Results for crystals that contain strontium: mean nearest-neighbour distance, formation energy and band gap

Using SIESTA and PBE, we obtained the mean nearest-neighbour distance, formation energy and band gap of 10 crystals that contain strontium, listed in the table that follows.

| crystal | mean nearest-neighbour distance (Å) | formation energy (eV/atom) | band gap (eV) |
|---|---|---|---|
| BaSrF4 (Fd-3m) | 2.5828 | −4.109 | 6.44 |
| Sr4ZrHf3O12 (P4/m) | 2.1976 | −3.528 | 3.88 |
| SrZrO3 (P4/mbm) | 2.2116 | −3.487 | 3.19 |
| Sr2ZrTiO6 (P4/mmm) | 2.1654 | −3.324 | 2.29 |
| Sr2IrS2O2 (I4/mmm) | 2.3754 | −1.710 | 0.00 |
| SrCaW2S6 (P4/mmm) | 2.5508 | −0.939 | 0.00 |
| SrPd2Sb2 (P4/nmm) | 2.8655 | −0.772 | 0.00 |
| Sr2AlCdBi4 (I-4m2) | 3.2605 | −0.460 | 0.00 |
| SrSi2 (P4_132) | 2.6975 | −0.431 | 0.00 |
| NaSr2CBr (P4mm) | 2.7452 | −0.335 | 0.00 |

- Of all the entries, Sr2AlCdBi4 reaches the largest mean nearest-neighbour distance (3.2605 Å), while Sr2ZrTiO6 has the smallest mean nearest-neighbour distance (2.1654 Å).
- Broadly, where the mean nearest-neighbour distance is larger, the formation energy is higher too.
- One exception is given by BaSrF4 and Sr2ZrTiO6: the mean nearest-neighbour distance is larger for BaSrF4 (2.5828 Å) than for Sr2ZrTiO6 (2.1654 Å), while the formation energy is lower for BaSrF4 (−4.109 eV/atom) than for Sr2ZrTiO6 (−3.324 eV/atom).